Calculated formation energy, mean nearest-neighbour distance, bulk modulus and Young's modulus for crystals of three elements

The table below lists 17 crystals of three elements with their formation energy, mean nearest-neighbour distance, bulk modulus and Young's modulus, all calculated with WC in SIESTA.

```
crystal   structure  formation energy (eV/atom)  mean nearest-neighbour distance (Å)  bulk modulus (GPa)  Young's modulus (GPa)
Cs2IBr      Heusler                     -2.0235                               3.7847                15.0                     19
Tl2BrCl        R-3m                     -1.0373                               3.2014                24.2                     22
HgPb2Te3      P-3m1                     -0.2902                               3.1267                50.5                     35
Pb2SeS         R-3m                     -0.6249                               3.0008                60.7                     83
Y2ZnRh       P4/mmm                     -0.5992                               2.9667                88.7                     89
Ti2CdPb        Pmmm                      0.0080                               2.9331               101.6                    125
Hg3PbTe4      P-43m                     -0.1059                               2.8489                46.7                     23
Hg2SeS         R-3m                     -0.2711                               2.7658                87.6                     72
NaAuCl2      P4/mmm                     -1.0097                               2.7342                50.5                     20
Cd3HgSe4      P-43m                     -0.4753                               2.6459                53.5                     35
CdCoSb4      P2_1/c                      0.0607                               2.5669                80.2                     75
LiBeAs       P4/nmm                     -0.4939                               2.4271                63.0                     97
Mg3ZnO4        R-3m                     -2.6339                               2.1160               160.3                    272
SrLi4N2    I4_1/amd                     -0.6489                               2.0809                57.4                     80
Mg3HgF8        C2/m                     -3.1014                               2.0287                72.8                     86
Zn3CdO4       P-43m                     -1.4026                               2.0060               157.7                    108
Li4AsH       I4_1/a                     -0.5599                               1.9688                29.3                     32
```

The bulk modulus ranges from 15.0 GPa for Cs2IBr up to 160.3 GPa for Mg3ZnO4. Crystals with a higher Young's modulus mostly have a higher bulk modulus as well, although this is a tendency rather than a strict rule. An exception appears with Pb2SeS and Hg2SeS. The bulk modulus of Pb2SeS is lower (60.7 GPa, against 87.6 GPa for Hg2SeS), even though Pb2SeS has the higher Young's modulus (83 GPa, against 72 GPa).